## Calculated densities of states at the Fermi level of crystals of four elements

The densities of states at the Fermi level of 7 crystals of four elements in this table come from r2SCAN calculations in the unnamed plane-wave code. The crystal structures were relaxed beforehand with PBEsol. Unlike the other columns, mean atomic mass needs no calculation beyond the formula.

| crystal | DOS at the Fermi level (states/eV per atom) | mean atomic mass (u) |
|---|---|---|
| ZnAu2SnTe4 (I-42m) | 0.134 | 136.05 |
| Sr2Mn2ZnPb3 (I4mm) | 0.612 | 121.51 |
| Pd3PtGe2Sn2 (Pm) | 0.223 | 112.13 |
| Cd4Te2SeS (P2/m) | 0.223 | 101.98 |
| NbMnInCo (F-43m) | 0.063 | 80.40 |
| Ba2VAsO6 (Amm2) | 0.202 | 49.65 |
| MgSc2NbO6 (R32) | 0.380 | 30.31 |

The density of states at the Fermi level is highest for Sr2Mn2ZnPb3, at 0.612 states/eV per atom, and lowest for NbMnInCo, at 0.063 states/eV per atom. The mean atomic mass does not follow the density of states at the Fermi level in any clear way here.